In this exercise we look at 15 films that contain ruthenium. Their mean nearest-neighbour distance and surface energy were calculated with PET-OMat-S, using UPET, and are listed in the table.

```
crystal          crystal structure    film  mean nearest-neighbour distance (Å)  surface energy (J/m²)
Nb7Ru(100)                  I4/mmm   4.6 Å                                 2.67                    2.2
Ta2NbRu3(110)               P4/mmm   6.4 Å                                 2.65                    2.3
BaRu2As2(101)               I4/mmm  11.9 Å                                 2.62                    1.1
AlAgRhRu(110)                F-43m   6.6 Å                                 2.58                    1.5
RuSb2(100)                    Pnnm   9.0 Å                                 2.58                    1.5
RhRu(11-20)                   R-3m   8.0 Å                                 2.58                    2.6
AlGaIrRu(110)                 P4mm   4.2 Å                                 2.57                    1.9
V2RuMo(110)                Heusler   6.4 Å                                 2.56                    2.7
NiPtRu2(11-20)                P3m1   5.4 Å                                 2.52                    2.6
NiRu5(100)                  Pmn2_1   4.1 Å                                 2.47                    2.9
AlCoNiRu(110)                F-43m   6.1 Å                                 2.47                    2.1
Co3Ni2Ru(11-20)               P3m1   6.3 Å                                 2.41                    2.5
PtRuSiGe(001)                 P2_1   9.9 Å                                 2.40                    1.4
NiPdRuSi6(100)                I4mm   5.9 Å                                 2.37                    1.2
CoRuSi2(001)                  P2_1   4.6 Å                                 2.35                    1.9
```

No clear connection between mean nearest-neighbour distance and surface energy appears among the crystals listed. At the top of the range of mean nearest-neighbour distance is Nb7Ru(100) with 2.67 Å. At the bottom is CoRuSi2(001) with 2.35 Å. Co3Ni2Ru(11-20) and PtRuSiGe(001) have nearly the same mean nearest-neighbour distance (2.41 Å and 2.40 Å), but clearly different values of surface energy: 2.5 J/m² and 1.4 J/m².